The table holds the maximum shift of a host atom and outward shift of the neighbours of 6 point defects in crystals that contain germanium. All values are my own calculations with GFN1-xTB, run in tblite.

```
crystal    crystal structure                                              defect  max. shift of a host atom (Å)  mean outward shift of neighbours (Å)
Si4Ge3Sn                P3m1  Ge-on-Si antisite (next to 4 Ge), cell of 32 atoms                           0.04                                   0.0
SiGe                    P3m1          Si vacancy (site 2 of 4), cell of 31 atoms                           0.13                                  -0.1
Ge2Sn                   P3m1          Ge vacancy (site 7 of 8), cell of 35 atoms                           0.13                                   0.0
SiGeSn                  P3m1         Ge vacancy (next to 4 Si), cell of 23 atoms                           1.57                                  -0.6
Si4GeSnN8                 Pm          Si vacancy (site 3 of 4), cell of 27 atoms                           1.64                                  -0.6
Si4Ge3C                P-43m                         C vacancy, cell of 31 atoms                           1.85                                  -0.3
```

There is a tendency for the maximum shift of a host atom to be smaller in crystals whose outward shift of the neighbours is larger, but it does not hold for every pair. Compare the C vacancy in Si4Ge3C with the Ge vacancy in SiGeSn: the first has the larger outward shift of the neighbours (-0.3 Å against -0.6 Å) and still the larger maximum shift of a host atom (1.85 Å against 1.57 Å).